**Results for crystals of three elements: net spin moment per atom, Fermi velocity and degree of spin polarisation near the Fermi level**

The values in this table come from PBE calculations in FLEUR and cover the net spin moment per atom, Fermi velocity and degree of spin polarisation near the Fermi level of 6 crystals of three elements.

| crystal | structure | net moment per atom (μB) | mean Fermi velocity (×10⁵ m/s) | degree of spin polarisation (%) |
|---|---|---|---|---|
| TiCrC | P3m1 | 0.1 | 1.66 | 10 |
| TiAl2Ni | I4/mmm | 0.2 | 2.15 | 12 |
| FeNiN | P4/mmm | 0.8 | 2.66 | 12 |
| CoNiPt2 | Pmm2 | 0.8 | 2.89 | 63 |
| CoNiSn2 | Pmm2 | 0.1 | 3.03 | 52 |
| MnCo2Ge | Heusler | 1.3 | 4.96 | 96 |

- Ranking the crystals by degree of spin polarisation near the Fermi level and by Fermi velocity gives broadly similar orders, with a higher degree of spin polarisation near the Fermi level usually meaning a higher Fermi velocity.
- The tendency does not hold between CoNiPt2 and CoNiSn2: the degree of spin polarisation near the Fermi level is 63 % for CoNiPt2 and 52 % for CoNiSn2, but the Fermi velocity is 2.89 ×10⁵ m/s for CoNiPt2 and 3.03 ×10⁵ m/s for CoNiSn2, so CoNiPt2 has the lower Fermi velocity.
- MnCo2Ge has the highest Fermi velocity in the table, at 4.96 ×10⁵ m/s, and TiCrC the lowest, at 1.66 ×10⁵ m/s.